For 7 crystals of space group Cm, the Young's modulus, minimum optical phonon frequency and bulk modulus given below were calculated with PET-OMat-S in UPET.

```
crystal,Young's modulus (GPa),min. optical phonon at Γ (cm⁻¹),bulk modulus (GPa)
Al2In6SbN7,95.98,29.69,97
HfCrAs4,150.27,105.78,121
ScGa2In3N6,161.31,87.02,132
TaNb2Al7Ni2,197.81,99.03,134
Nb2MoSi5Ge,298.87,140.21,168
Nb3Si3C5,316.40,142.58,210
FeCo2NiB2,286.72,125.84,254
```

- The minimum optical phonon frequency ranges from 29.69 cm⁻¹ for Al2In6SbN7 to 142.58 cm⁻¹ for Nb3Si3C5.
- Ordered by minimum optical phonon frequency, the crystals fall roughly into the same order of Young's modulus.
- HfCrAs4 is an exception: its minimum optical phonon frequency is higher than that of ScGa2In3N6 (105.78 cm⁻¹ against 87.02 cm⁻¹), yet its Young's modulus is lower (150.27 GPa against 161.31 GPa).
- The 3 crystals that contain niobium have a mean minimum optical phonon frequency of 127.27 cm⁻¹, the others one of 87.08 cm⁻¹.